I run PBE calculations in the unnamed code for 7 films with (010) faces, and the table shows the resulting mean nearest-neighbour distance and net spin moment per atom.

\begin{tabular}{lrrrr}
\hline
crystal & crystal structure & film & mean nearest-neighbour distance (Å) & net moment per atom (μB) \\
\hline
CrSb2(010) & Pnnm & 3.4 Å & 2.822 & 1.36 \\
CoNi2Pd(010) & C2/m & 7.8 Å & 2.435 & 0.93 \\
TiVO4(010) & Pmn2\_1 & 7.4 Å & 1.824 & 0.16 \\
FeCoB2(010) & P2\_1/m & 9.0 Å & 1.934 & 0.26 \\
Co5NiRu(010) & Cm & 6.3 Å & 2.405 & 1.40 \\
Fe3Se4(010) & C2/m & 6.8 Å & 2.315 & 0.67 \\
Fe3Co2Pt(010) & Cmmm & 5.8 Å & 2.511 & 2.16 \\
\hline
\end{tabular}

The mean nearest-neighbour distance is largest for CrSb2(010), at 2.822 Å, and smallest for TiVO4(010), at 1.824 Å. The mean nearest-neighbour distance and the net spin moment per atom mostly go together. A larger mean nearest-neighbour distance usually comes with a larger net spin moment per atom. Against this tendency, CrSb2(010) has a larger mean nearest-neighbour distance than Co5NiRu(010) (2.822 Å against 2.405 Å) and yet a smaller net spin moment per atom (1.36 μB against 1.40 μB).